Point defects in crystals that contain zirconium: defect formation energy and maximum shift of a host atom

The table below lists the defect formation energy and maximum shift of a host atom of 12 point defects in crystals that contain zirconium, all calculated with PET-OMAD-S in UPET 0.3.1.

```
crystal      crystal structure                                             defect  defect formation energy (eV)  max. shift of a host atom (Å)
ZrCuSi2                 P4/nmm                  Zr interstitial, cell of 33 atoms                         2.462                           2.09
SrCaZr2Al8                 R3m                  Al interstitial, cell of 37 atoms                         3.164                           0.96
ZrAs2                     Pnma                       Zr vacancy, cell of 23 atoms                         4.150                           0.18
Zr2HfTiSi8                  Cm  Ti-on-Si antisite (site 3 of 6), cell of 24 atoms                         1.148                           0.17
ZrTi2Pb3O9                Cmm2                Zr-on-Ti antisite, cell of 30 atoms                        −0.548                           0.15
ZrHfC2                    R-3m                       Hf vacancy, cell of 27 atoms                         9.472                           0.13
ZrN                  NiAs type                       Zr vacancy, cell of 35 atoms                         5.258                           0.13
Zr2TiN3                 I4/mmm                       Ti vacancy, cell of 29 atoms                         2.834                           0.12
Zr7HfN8                   C2/m                   H interstitial, cell of 33 atoms                         1.223                           0.12
Zr3Hf2N5                  C2/m         Zr vacancy (site 1 of 2), cell of 29 atoms                         2.933                           0.09
Zr3Ta3Al2C4              P-3m1         Ta vacancy (6-fold site), cell of 35 atoms                         6.896                           0.09
ZrH2                    I4/mmm                   H interstitial, cell of 25 atoms                         0.168                           0.03
```

The maximum shift of a host atom ranges from 0.03 Å for the H interstitial in ZrH2 up to 2.09 Å for the Zr interstitial in ZrCuSi2. The defect formation energy does not follow the maximum shift of a host atom in any recognisable pattern across this set.